Maximum gap near the Fermi level, distance to the site's neighbours, substitution energy and change in volume per atom for a set of point defects in crystals that contain zinc

This table gives calculated values of the maximum gap near the Fermi level, distance to the site's neighbours, substitution energy and change in volume per atom for 12 point defects in crystals that contain zinc. The calculations used PBE as implemented in the unnamed code.

\begin{tabular}{lrrrrrr}
\hline
crystal & crystal structure & defect & max. gap near the Fermi level (eV) & mean distance to neighbours (Å) & substitution energy (eV) & change in volume (\%) \\
\hline
ZnSb2O4 & P4\_2/mbc & Al-doped, cell of 28 atoms & 2.21 & 1.95 & -2.67 & -5.77 \\
ZnCd3SeS3 & Pmm2 & N-doped, cell of 32 atoms & 0.89 & 2.14 & 3.68 & -2.97 \\
ZnPt3O6 & Cmmm & Co-doped, cell of 40 atoms & 0.57 & 1.95 & -1.18 & -1.78 \\
Mg2Zn3SnSe3S3 & P31m & As-doped, cell of 36 atoms & 0.29 & 2.53 & 1.33 & -0.56 \\
Mg2Zn5O7 & R3m & Cu-doped, cell of 42 atoms & 0.35 & 2.01 & 2.53 & -0.11 \\
ZnO & wurtzite & N-doped, cell of 36 atoms & 0.57 & 1.96 & 4.56 & -0.09 \\
ZnS & wurtzite & P-doped, cell of 36 atoms & 1.90 & 2.32 & 2.40 & 0.11 \\
MnZn2Te3 & Imm2 & Bi-doped, cell of 36 atoms & 0.72 & 2.75 & 1.93 & 0.18 \\
MgZnCd2S2O2 & Amm2 & P-doped, cell of 32 atoms & 0.67 & 2.33 & 2.48 & 0.39 \\
InGaZnO4 & R3m & H-doped, cell of 28 atoms & 1.73 & 2.25 & 4.26 & 1.37 \\
Zn2SeS & P-4m2 & Te-doped, cell of 32 atoms & 1.36 & 2.62 & 0.89 & 2.45 \\
MgZnO2 & Cm & Se-doped, cell of 32 atoms & 0.94 & 2.40 & 4.12 & 4.92 \\
\hline
\end{tabular}

On the whole, the distance to the site's neighbours and the change in volume per atom rise together: where the distance to the site's neighbours is larger, the change in volume per atom is mostly larger too. One counterexample is As-doped Mg2Zn3SnSe3S3, whose distance to the site's neighbours of 2.53 Å is larger than that of H-doped InGaZnO4 (2.25 Å), although its change in volume per atom, −0.56 %, is smaller than the 1.37 % of H-doped InGaZnO4. Likewise, the change in volume per atom of Bi-doped MnZn2Te3 is smaller than that of Se-doped MgZnO2 (0.18 % and 4.92 %), even though Bi-doped MnZn2Te3 has a larger distance to the site's neighbours (2.75 Å and 2.40 Å). A similar distance to the site's neighbours does not guarantee a similar change in volume per atom. Al-doped ZnSb2O4 (1.95 Å) and N-doped ZnO (1.96 Å) are close in distance to the site's neighbours, yet their change in volume per atom is −5.77 % and −0.09 %.